Bulk modulus and Debye temperature of crystals of space group Cm

Below are the bulk modulus and Debye temperature of 15 crystals of space group Cm. Each value was computed with PET-OMat-S in UPET.

| crystal | bulk modulus (GPa) | elastic Debye temperature (K) |
|---|---|---|
| NbW2CN2 | 313.3 | 490.1 |
| W2PN3 | 282.9 | 554.2 |
| TaWMo3 | 248.9 | 366.1 |
| Co2Ni | 174.1 | 487.6 |
| Ni7RuSi8 | 169.0 | 484.2 |
| Cu3AgPt | 144.3 | 239.8 |
| NaLi3Ge8N12 | 122.7 | 612.3 |
| CdCu3O4 | 110.7 | 240.5 |
| AlGa4InAs5P | 60.0 | 317.5 |
| Si7Sn5 | 55.8 | 315.1 |
| Cd6SeS5 | 51.4 | 211.9 |
| Al4BiSb3 | 44.8 | 249.3 |
| AlGa2InSb4 | 42.8 | 229.1 |
| Bi3As | 37.6 | 135.0 |
| SrCa5Li3Pt3 | 24.0 | 190.6 |

As a rule, a higher Debye temperature goes with a higher bulk modulus, though not in every case. NaLi3Ge8N12 and TaWMo3 run against this tendency. Although the Debye temperature of NaLi3Ge8N12 is higher, 612.3 K as against 366.1 K, its bulk modulus (122.7 GPa) is lower than that of TaWMo3 (248.9 GPa).